# Maximum atomic spin moment and work function of films with (110) faces, calculated values

Below are 7 films with (110) faces with their maximum atomic spin moment and work function. The values were calculated with PBEsol, using GPAW.

| crystal | crystal structure | film | max. spin moment of an atom (μB) | work function (eV) |
|---|---|---|---|---|
| NiAg(110) | – | 8 Å, Ag at the surface | 0.489 | 4.806 |
| Fe(110) | bcc | 3.9 Å | 2.470 | 3.976 |
| Mn2Fe5Co3(110) | – | 10 Å, Mn at the surface | 2.752 | 4.906 |
| FeNi(110) | – | 10 Å, Fe at the surface | 2.885 | 4.749 |
| MnZn(110) | CsCl type | 4.2 Å | 3.034 | 4.479 |
| MnFeCo2(110) | – | 8 Å, Mn at the surface | 3.104 | 4.851 |
| MnCo2Ge(110) | Heusler | 8.0 Å | 3.294 | 4.800 |

In this table the maximum atomic spin moment and the work function show no clear relation. The work function ranges from 3.976 eV for Fe(110) to 4.906 eV for Mn2Fe5Co3(110). Of the crystals, 3 contain cobalt. Their mean work function is 4.852 eV, that of the others 4.502 eV.